## Outward shift of the neighbours, defect formation energy and maximum shift of a host atom of point defects in crystals that contain yttrium

Table 1 lists the outward shift of the neighbours, defect formation energy and maximum shift of a host atom of 9 point defects in crystals that contain yttrium, calculated at the SevenNet-0 level with SevenNet.

```
crystal    crystal structure                                                               defect  mean outward shift of neighbours (Å)  defect formation energy (eV)  max. shift of a host atom (Å)
Y2O3                   P-3m1  Y vacancy, +1% biaxial strain in the (0001) plane, cell of 29 atoms                                 0.311                           3.4                           0.99
Y4Te4SeS                Imm2                   Y vacancy (next to 1 S and 2 Se), cell of 29 atoms                                 0.246                           3.9                           1.98
Y2PF3                   Cmmm                                          P vacancy, cell of 23 atoms                                 0.159                           3.4                           0.27
YNi5                  P6/mmm                     Y-on-Ni antisite (6-fold site), cell of 36 atoms                                 0.142                           3.3                           0.25
YScN2                   C2/m                   N vacancy (next to 3 Sc and 3 Y), cell of 23 atoms                                 0.106                           3.9                           0.16
Y2Sc3AlN6               P3m1                     Y-on-Sc antisite (site 3 of 3), cell of 36 atoms                                 0.087                           0.5                           0.11
YSc2Al3N6               C2/m                                   Y-on-Sc antisite, cell of 36 atoms                                 0.074                           1.1                           0.20
YB2C2                 P4/mbm                                          Y vacancy, cell of 39 atoms                                 0.020                           2.7                           0.11
Y                        hcp                                          Y vacancy, cell of 35 atoms                                −0.019                           0.8                           0.03
```

With few exceptions, the maximum shift of a host atom is larger where the defect formation energy is higher. Exceptions do occur. The N vacancy in YScN2 has a higher defect formation energy than the Y vacancy in Y2O3 (3.9 eV against 3.4 eV), yet its maximum shift of a host atom is smaller (0.16 Å against 0.99 Å). All defects considered are neutral. Their energies are given for atoms exchanged with the pure elements.